### Calculated values of volume per atom, shear modulus and density for crystals of space group Amm2 that contain sulfur

I ran Stillinger-Weber calculations in LAMMPS for 12 crystals of space group Amm2 that contain sulfur, and the table gives the volume per atom, shear modulus and density that came out of them.

| crystal | volume per atom (Å³) | shear modulus (GPa) | density (g/cm³) |
|---|---|---|---|
| Zn4TeS3 | 22.219 | 35.08 | 4.5 |
| Zn3CdSeS3 | 21.814 | 36.43 | 4.6 |
| Zn4Te2SeS | 24.911 | 32.86 | 5.2 |
| ZnCd3Se3S | 25.596 | 33.44 | 5.4 |
| Zn2Cd2Te2SeS | 27.190 | 27.11 | 5.5 |
| ZnCd3TeSe2S | 26.968 | 29.30 | 5.5 |
| ZnCd3Te3S | 29.903 | 22.20 | 5.7 |
| Cd3HgTeSeS2 | 27.733 | 27.51 | 6.1 |
| Cd2Hg2TeSeS2 | 27.712 | 24.67 | 6.7 |
| ZnHg3TeSe2S | 27.045 | 20.00 | 7.6 |
| Hg4TeSeS2 | 27.807 | 18.96 | 8.0 |
| Hg4TeSe2S | 28.603 | 18.04 | 8.1 |

Crystals with a higher shear modulus mostly have a lower density. Compare Zn3CdSeS3 with Zn4TeS3. Although Zn3CdSeS3 has the higher shear modulus, 36.43 GPa against 35.08 GPa, its density of 4.6 g/cm³ is higher than that of Zn4TeS3, 4.5 g/cm³. If I take the 5 crystals that contain mercury, their shear moduli average 21.84 GPa. For the rest of the table the average is 30.92 GPa. Keep in mind that some of these crystals exist only on paper, and that these calculations do not show whether all of them can be made.